# Computed lattice parameter a, electronic permittivity and effective electron mass for crystals of space group I4mm

We calculated the lattice parameter a, electronic permittivity and effective electron mass of 9 crystals of space group I4mm with r2SCAN, using the unnamed plane-wave code, and the results are given below.

```
crystal	a (Å)	electronic relative permittivity	electron mass (mₑ)
Th4Se3SO4	5.6882	7.3	0.50
Th4SeS3O4	5.6463	6.9	0.50
Cs4Ca4SbAs2P	7.3984	5.4	0.55
Ac4Br3ClO4	6.0731	4.0	0.51
Ac4BrCl3O4	6.0406	3.8	0.52
Ba4I2BrClF4	6.3997	3.1	0.52
BaCa3Cl4F4	5.7054	2.9	0.64
Cs2PtCl5F	7.1536	2.8	1.07
Cs2PtClF5	6.8394	2.4	1.79
```

Crystals with a higher electronic permittivity mostly had a smaller effective electron mass. Cs4Ca4SbAs2P and Ac4BrCl3O4 went against this. Cs4Ca4SbAs2P had the higher electronic permittivity, 5.4 against 3.8, but its effective electron mass, 0.55 mₑ, was larger than the 0.52 mₑ of Ac4BrCl3O4.

Th4Se3SO4 had the highest electronic permittivity, 7.3, and Cs2PtClF5 the lowest, 2.4. Across the table, the 6 crystals that contain chlorine had a mean electronic permittivity of 3.2, and the others one of 6.5.